Using PBE in Quantum ESPRESSO, we calculate the maximum atomic spin moment and product of resistivity and mean free path for each of 10 crystals of two elements. The table shows the values.

```json
[
  {"crystal": "GaCo", "structure": "CsCl type", "max. spin moment of an atom (μB)": 0.09, "resistivity × mean free path (×10⁻¹⁶ Ω m²)": 13.8},
  {"crystal": "Al3Co", "structure": "P-3m1", "max. spin moment of an atom (μB)": 0.60, "resistivity × mean free path (×10⁻¹⁶ Ω m²)": 9.2},
  {"crystal": "CoAu", "structure": "P4/mmm", "max. spin moment of an atom (μB)": 1.91, "resistivity × mean free path (×10⁻¹⁶ Ω m²)": 7.7},
  {"crystal": "CoPd", "structure": "WC type", "max. spin moment of an atom (μB)": 2.05, "resistivity × mean free path (×10⁻¹⁶ Ω m²)": 7.2},
  {"crystal": "FeNi", "structure": "P4/mmm", "max. spin moment of an atom (μB)": 2.71, "resistivity × mean free path (×10⁻¹⁶ Ω m²)": 7.0},
  {"crystal": "CoCu", "structure": "WC type", "max. spin moment of an atom (μB)": 1.72, "resistivity × mean free path (×10⁻¹⁶ Ω m²)": 6.6},
  {"crystal": "FeB", "structure": "Cmcm", "max. spin moment of an atom (μB)": 1.48, "resistivity × mean free path (×10⁻¹⁶ Ω m²)": 6.6},
  {"crystal": "CoRh", "structure": "WC type", "max. spin moment of an atom (μB)": 2.02, "resistivity × mean free path (×10⁻¹⁶ Ω m²)": 6.3},
  {"crystal": "CrB2", "structure": "P6/mmm", "max. spin moment of an atom (μB)": 1.13, "resistivity × mean free path (×10⁻¹⁶ Ω m²)": 6.2},
  {"crystal": "TiMo", "structure": "P4/mmm", "max. spin moment of an atom (μB)": 0.19, "resistivity × mean free path (×10⁻¹⁶ Ω m²)": 5.7}
]
```

The product of resistivity and mean free path is largest for GaCo, at 13.8 ×10⁻¹⁶ Ω m², and smallest for TiMo, at 5.7 ×10⁻¹⁶ Ω m². The product of resistivity and mean free path does not follow the maximum atomic spin moment in any clear way in this set.